Crystals of space group F-43m: calculated longitudinal speed of sound, Young's modulus and Debye temperature

The following table gives calculated longitudinal speed of sound, Young's modulus and Debye temperature for 12 crystals of space group F-43m. The calculations used PBEsol and were carried out in VASP.

| crystal | longitudinal speed of sound (km/s) | Young's modulus (GPa) | elastic Debye temperature (K) |
|---|---|---|---|
| Si5SnN8 | 10.376 | 454 | 976.8 |
| TiCO4 | 9.386 | 96 | 538.0 |
| Mg4SiSnO8 | 7.964 | 209 | 665.9 |
| Zr5SiN8 | 7.768 | 234 | 567.9 |
| TiAlFeCo | 7.592 | 330 | 648.4 |
| TiNi4SiO8 | 7.481 | 187 | 562.9 |
| BaSrTaAlO6 | 6.729 | 275 | 561.9 |
| Hf5SiN8 | 6.170 | 283 | 475.2 |
| LiZrAlPd | 5.932 | 177 | 447.7 |
| TiCu4Pt | 5.169 | 203 | 379.6 |
| Li4ZnCdCl8 | 4.210 | 34 | 257.3 |
| KMg2Ga | 3.687 | 22 | 202.9 |

The longitudinal speed of sound spans a range from 3.687 km/s for KMg2Ga up to 10.376 km/s for Si5SnN8. In most rows, a higher longitudinal speed of sound is paired with a higher Debye temperature. Treat this as a tendency, not a rule. TiCO4 and TiAlFeCo go against this tendency. The longitudinal speed of sound of TiCO4 (9.386 km/s) is higher than that of TiAlFeCo (7.592 km/s), yet its Debye temperature (538.0 K) is lower than the Debye temperature of TiAlFeCo (648.4 K). Splitting the table by whether the crystals contain silicon gives a mean longitudinal speed of sound of 7.952 km/s for those 5 crystals and 6.101 km/s for the rest.